## Crystals of space group R-3m: calculated bulk modulus, transverse speed of sound and mean nearest-neighbour distance

The table that follows reports the bulk modulus, transverse speed of sound and mean nearest-neighbour distance of 8 crystals of space group R-3m, each calculated with rigid-ion Morse in LAMMPS.

| crystal | bulk modulus (GPa) | transverse speed of sound (km/s) | mean nearest-neighbour distance (Å) |
|---|---|---|---|
| Mg3ZnSi2O8 | 185.5 | 5.0 | 1.7659 |
| Mg3ZnGe2O8 | 173.2 | 4.3 | 1.8401 |
| Ti2Mn3NiO8 | 141.1 | 3.8 | 1.9045 |
| Mg3ZnSn2O8 | 150.5 | 3.1 | 1.9720 |
| ZnNi3O4 | 192.5 | 4.1 | 2.0923 |
| Mg5Zn2O7 | 174.2 | 4.8 | 2.1067 |
| MgCoO2 | 163.7 | 4.4 | 2.1204 |
| Zr4TiO10 | 285.5 | 4.9 | 2.1681 |

Of all the entries, Mg3ZnSi2O8 reaches the highest transverse speed of sound, 5.0 km/s, whereas Mg3ZnSn2O8 shows the lowest, 3.1 km/s. The transverse speed of sound and the bulk modulus largely move together, so a higher transverse speed of sound mostly comes with a higher bulk modulus. Compare Mg5Zn2O7 with ZnNi3O4. The transverse speed of sound is higher for Mg5Zn2O7 (4.8 km/s against 4.1 km/s), but the bulk modulus of Mg5Zn2O7 is lower (174.2 GPa against 192.5 GPa). Going down the group in the series Mg3ZnSi2O8 5.0 km/s, Mg3ZnGe2O8 4.3 km/s, Mg3ZnSn2O8 3.1 km/s, each replacement lowers the transverse speed of sound.